The table below lists the defect formation energy, maximum shift of a host atom and outward shift of the neighbours of 7 point defects in crystals that contain arsenic, as calculated with PBEsol in Quantum ESPRESSO 7.5.

\begin{tabular}{lrrrrr}
\hline
crystal & crystal structure & defect & defect formation energy (eV) & max. shift of a host atom (Å) & mean outward shift of neighbours (Å) \\
\hline
ScAs & rock salt & As vacancy, cell of 31 atoms & 3.1 & 0.057 & 0.057 \\
Al3BAs2P2 & P3m1 & Al-on-As antisite (next to 1 Al and 3 B), cell of 32 atoms & 1.9 & 0.085 & 0.069 \\
Al3As2P & P3m1 & P-on-Al antisite (next to 3 As and 1 P), +1.2\% biaxial strain in the (0001) plane, cell of 24 atoms & 2.4 & 0.092 & 0.007 \\
CsSr2AsCl2 & P-6m2 & As vacancy, cell of 23 atoms & 3.2 & 0.157 & 0.066 \\
Al4In2As5N & P3m1 & In-on-Al antisite (site 2 of 4), cell of 36 atoms & 0.6 & 0.166 & 0.139 \\
AlInAsP & R3m & In-on-P antisite, cell of 28 atoms & 3.2 & 0.327 & 0.180 \\
Ga2In3As2P3 & R3m & As vacancy (next to 1 Ga and 3 In), cell of 29 atoms & 1.9 & 0.494 & -0.286 \\
\hline
\end{tabular}

No clear connection between the defect formation energy and the outward shift of the neighbours can be seen in these results. The defect energies are for neutral defects, where atoms are exchanged with the pure elements.